Bulk modulus, density of states near the Fermi level, lattice parameter a and product of resistivity and mean free path of crystals with the cubic Laves structure

All of the numbers in the following table come from calculations with PBEsol, run in the unnamed plane-wave code. They give the bulk modulus, density of states near the Fermi level, lattice parameter a and product of resistivity and mean free path of 13 crystals with the cubic Laves structure.

```
crystal,bulk modulus (GPa),DOS within 0.2 eV of the Fermi level (states/eV per atom),a (Å),resistivity × mean free path (×10⁻¹⁶ Ω m²)
LuAl2,88.6,0.595,7.6727,13.94
LuNi2,146.9,0.622,6.9650,15.55
LuAu2,129.8,0.785,7.7990,9.22
V2W,250.7,0.538,6.9216,11.88
LaAl2,71.6,0.629,8.0609,15.72
HfMo2,212.7,0.522,7.4917,11.46
TaNb2,193.8,0.725,7.5733,12.80
ScAl2,92.5,0.606,7.5265,13.90
SrAl2,51.6,0.512,8.1906,12.97
V2Mo,229.5,0.620,6.9300,11.74
ZrV2,151.2,1.868,7.2566,7.61
MgRu2,179.8,1.318,7.2059,8.37
LaMg2,37.7,0.933,8.6825,15.47
```

Reading down the column, we find that the bulk modulus is highest for V2W, at 250.7 GPa, and lowest for LaMg2, at 37.7 GPa. The lattice parameter a and the bulk modulus generally move in opposite directions here: where the lattice parameter a is larger, the bulk modulus is usually lower. The comparison of HfMo2 with LuNi2 goes against the trend. Although HfMo2 has the larger lattice parameter a of the two, 7.4917 Å rather than 6.9650 Å, its bulk modulus is higher: 212.7 GPa against 146.9 GPa. Looking only at the lattice parameter a, we could hardly tell TaNb2 (7.5733 Å) from ScAl2 (7.5265 Å). Their bulk modulus, on the other hand, is clearly different, with 193.8 GPa and 92.5 GPa.